Calculated outward shift of the neighbours and maximum shift of a host atom for cadmium vacancies

Below are outward shift of the neighbours and maximum shift of a host atom of 6 cadmium vacancies. All values come from LDA calculations in Quantum ESPRESSO.

```
crystal     crystal structure                                                                             defect  mean outward shift of neighbours (Å)  max. shift of a host atom (Å)
Cd4Te3Se                  R3m  Cd vacancy (site 2 of 2), −3% biaxial strain in the (111) plane, cell of 31 atoms                                -0.384                           0.47
CdHgSeS                  P3m1                                                       Cd vacancy, cell of 35 atoms                                -0.172                           0.33
Cd6TeSe2S3                 Cm                                         Cd vacancy (site 5 of 6), cell of 35 atoms                                -0.099                           0.24
Al2CdS4                spinel                                                       Cd vacancy, cell of 27 atoms                                -0.053                           0.07
CaCdSn                  P-62m                                                       Cd vacancy, cell of 26 atoms                                -0.046                           0.18
MgZn3Cd2O6               P3m1                                         Cd vacancy (site 2 of 2), cell of 35 atoms                                 0.005                           0.21
```

The largest maximum shift of a host atom is found for the Cd vacancy in Cd4Te3Se and the smallest maximum shift of a host atom for the Cd vacancy in Al2CdS4, at 0.47 Å and 0.07 Å. The maximum shift of a host atom and the outward shift of the neighbours largely run against each other: a larger maximum shift of a host atom usually comes with a smaller outward shift of the neighbours. One exception is the Cd vacancy in MgZn3Cd2O6 compared with the Cd vacancy in Al2CdS4: its maximum shift of a host atom is larger (0.21 Å against 0.07 Å), but its outward shift of the neighbours is larger (0.005 Å against -0.053 Å). Separating the 3 crystals that contain selenium gives a mean maximum shift of a host atom of 0.35 Å for them and 0.15 Å for the rest.